# Calculated Drude plasma energy, elastic constant C44 and elastic constant C11 across crystals that contain nickel

The Drude plasma energy, elastic constant C44 and elastic constant C11 of 14 crystals that contain nickel fill the table below. None of these numbers is measured. VASP computes them all with PBE.

| crystal | structure | Drude plasma energy (eV) | C44 (GPa) | C11 (GPa) |
|---|---|---|---|---|
| Al3NiRu | I4mm | 4.04 | 96 | 248.23 |
| ZrNiPtSi2 | I-4m2 | 4.75 | 75 | 230.70 |
| In3Ni | P4/mmm | 6.89 | 3 | 78.11 |
| NiW3 | Cu3Au type | 6.68 | 149 | 316.02 |
| ScInNi2 | Heusler | 5.21 | 71 | 163.10 |
| FeNi | P4/mmm | 6.33 | 122 | 349.22 |
| ZrNiMoSi2 | I-4m2 | 2.87 | 61 | 163.72 |
| NiSi2 | fluorite | 5.71 | 70 | 179.42 |
| Ni2AgSn | Heusler | 6.38 | 70 | 144.50 |
| MnNi | CsCl type | 5.41 | 105 | 154.31 |
| ZnNi | P4/mmm | 6.20 | 104 | 224.92 |
| ZrNiRuSi2 | I-4m2 | 4.45 | 90 | 279.20 |
| NiRu2 | CdI2 type | 7.25 | 107 | 477.73 |
| NiPt3 | Cu3Au type | 6.95 | 101 | 316.17 |

Where the elastic constant C44 is higher, the elastic constant C11 tends to be higher too. The trend does not hold for MnNi and ZrNiPtSi2. The elastic constant C44 of MnNi (105 GPa) exceeds that of ZrNiPtSi2 (75 GPa), while the elastic constant C11 of MnNi (154.31 GPa) is lower than the 230.70 GPa of ZrNiPtSi2. A further counterexample comes from ZnNi and ZrNiRuSi2. ZnNi carries the higher elastic constant C44 (104 GPa against 90 GPa), and still its elastic constant C11 comes out lower, at 224.92 GPa compared with 279.20 GPa for ZrNiRuSi2. The highest elastic constant C11 belongs to NiRu2 (477.73 GPa) and the lowest to In3Ni (78.11 GPa).